The table lists the surface energy and mean nearest-neighbour distance of 18 films with (11-20) faces, calculated with PET-OMat-S+D3(BJ) in UPET.

\begin{tabular}{lrrrr}
\hline
crystal & crystal structure & film & surface energy (J/m²) & mean nearest-neighbour distance (Å) \\
\hline
Al2GaN3(11-20) & P3m1 & 7.8 Å & 2.53 & 1.86 \\
Al2Ga3Sb5(11-20) & R3m & 6.5 Å & 0.71 & 2.67 \\
GaP(11-20) & wurtzite & 3.8 Å & 0.81 & 2.31 \\
CdTe(11-20) & wurtzite & 7.0 Å & 0.34 & 2.79 \\
Y3AlN4(11-20) & R-3m & 5.0 Å & 2.54 & 2.17 \\
GaAlN2(11-20) & P3m1 & 6.3 Å & 2.36 & 1.85 \\
ZnGeN2(11-20) & R3m & 6.4 Å & 1.51 & 1.85 \\
ZnCdSe2(11-20) & R3m & 12.6 Å & 0.44 & 2.48 \\
MgZnO2(11-20) & R3m & 4.9 Å & 1.46 & 1.90 \\
InSb(11-20) & wurtzite & 9.2 Å & 0.49 & 2.84 \\
CaBe2As2(11-20) & P-3m1 & 3.9 Å & 0.88 & 2.35 \\
LiNbO3(11-20) & R3c & 5.1 Å & 1.13 & 1.87 \\
GaInSb2(11-20) & P3m1 & 9.1 Å & 0.52 & 2.71 \\
Zn2SeS(11-20) & R3m & 4.0 Å & 0.49 & 2.30 \\
SrAgAs(11-20) & P6\_3/mmc & 6.7 Å & 1.11 & 2.77 \\
InAgAsI(11-20) & R3m & 4.3 Å & 0.37 & 2.60 \\
AlGaInN3(11-20) & P3m1 & 9.1 Å & 1.91 & 1.94 \\
CuAuI2(11-20) & P3m1 & 4.4 Å & 0.22 & 2.55 \\
\hline
\end{tabular}

LiNbO3(11-20) and SrAgAs(11-20) have nearly the same surface energy (1.13 J/m² and 1.11 J/m²) but clearly different mean nearest-neighbour distances (1.87 Å and 2.77 Å). The surface energy and the mean nearest-neighbour distance largely move in opposite directions. Compare SrAgAs(11-20) with Zn2SeS(11-20): SrAgAs(11-20) has the higher surface energy (1.11 J/m² versus 0.49 J/m²) but the larger mean nearest-neighbour distance (2.77 Å versus 2.30 Å).